The table lists the change in volume per atom and distance to the site's neighbours of 12 point defects in crystals that contain titanium, calculated with PBEsol in Quantum ESPRESSO.

\begin{tabular}{lrrrr}
\hline
crystal & crystal structure & defect & change in volume (\%) & mean distance to neighbours (Å) \\
\hline
TiPd2 & I4/mmm & Zr-doped, cell of 27 atoms & 1.41 & 2.9030 \\
TiCdNi & P-62m & 16.7\% Au & 2.42 & 2.8003 \\
Ti4WC5 & R-3m & 20\% P & 9.25 & 2.4890 \\
Ti2CN & P4/mmm & Ge-doped, cell of 32 atoms & 4.16 & 2.3109 \\
Hf5TiC2N4 & C2/m & 20\% Zr & 0.58 & 2.2896 \\
Hf2TiCN2 & I4mm & Sn-doped, cell of 30 atoms & 1.90 & 2.2544 \\
TiN & rock salt & B-doped, cell of 32 atoms & 1.05 & 2.1223 \\
ZrTiInC & P-6m2 & 25\% V & -1.39 & 2.0813 \\
Ba3Ti2O7 & Fmm2 & N-doped, cell of 24 atoms & 0.52 & 2.0610 \\
La2Ti2O7 & Fd-3m & Al-doped, cell of 44 atoms & -0.36 & 1.9634 \\
Sr4Ti3O10 & I4/mmm & 5\% N & 0.61 & 1.9488 \\
TiRu3O8 & Cmmm & N-doped, cell of 24 atoms & -0.10 & 1.8755 \\
\hline
\end{tabular}

Crystals with a larger change in volume per atom mostly have a larger distance to the site's neighbours as well. The tendency does not hold for Ge-doped Ti2CN and Zr-doped TiPd2. Although Ge-doped Ti2CN has the larger change in volume per atom of the two (4.16 %, 1.41 %), its distance to the site's neighbours of 2.3109 Å is smaller than the 2.9030 Å of Zr-doped TiPd2. The extremes of change in volume per atom are Ti4WC5 with 20% P with 9.25 % and ZrTiInC with 25% V with −1.39 %.